## Crystals of space group C2/m: formation energy and mean nearest-neighbour distance

Each row is one of 15 crystals of space group C2/m. The columns hold formation energy and mean nearest-neighbour distance. The values come from r2SCAN calculations run in VASP.

```
crystal,formation energy (eV/atom),mean nearest-neighbour distance (Å)
Ta3Mo4,-0.18,2.7437
W7Mo,0.00,2.7315
TiAl6W,-0.33,2.6805
Ti2Co3PtIr2,-0.45,2.6205
TiMo,0.09,2.6020
Ta2S5,-0.82,2.2916
Y3ScGa2N6,-1.32,2.2776
Zr2HfCrN4,-1.64,2.1861
Sr2HfPbO6,-2.84,2.1623
Hf3Ti2MoN6,-1.71,2.1612
YAl2InN4,-1.06,2.1220
Ti3CN2,-1.70,2.1182
Ca2ScRuO6,-2.78,2.0380
Ge3PbO8,-1.58,1.9134
Ga4GeO8,-2.05,1.8551
```

Where the mean nearest-neighbour distance is larger, the formation energy is usually higher too. Compare Sr2HfPbO6 with Ge3PbO8. The mean nearest-neighbour distance of Sr2HfPbO6, 2.1623 Å, is larger than the 1.9134 Å of Ge3PbO8. The formation energy of Sr2HfPbO6, -2.84 eV/atom, is lower than the -1.58 eV/atom of Ge3PbO8. This goes against the tendency. The mean formation energy is -2.31 eV/atom for the 4 crystals that contain oxygen. For the remaining crystals it is -0.83 eV/atom. Some crystals in this set exist only on paper. Calculations of this kind cannot tell which ones can be made.